Sheets that contain arsenic and their calculated mean nearest-neighbour distance and effective hole mass

For 7 sheets that contain arsenic, the table gives the mean nearest-neighbour distance and effective hole mass. These are calculated values, obtained with PBE+D3(BJ) in GPAW.

```
crystal,form,mean nearest-neighbour distance (Å),hole mass (mₑ)
GePbAs2,single layer,2.572,0.3
Si2AsP,single layer,2.304,0.4
As4Se3S3,single layer,2.436,0.4
BiAsTeSe2,single layer,2.829,0.6
As2S3,single layer,2.287,1.1
SbAsI6,2 layers,2.896,1.1
GeAsSe,3 layers,2.413,1.3
```

Of all the crystals in the table, GeAsSe has the largest effective hole mass, 1.3 mₑ, and GePbAs2 the smallest, 0.3 mₑ. Knowing the mean nearest-neighbour distance of a crystal in this table tells us little about its effective hole mass. Si2AsP and As2S3 have nearly the same mean nearest-neighbour distance, 2.304 Å and 2.287 Å, but clearly different effective hole masses: 0.4 mₑ and 1.1 mₑ.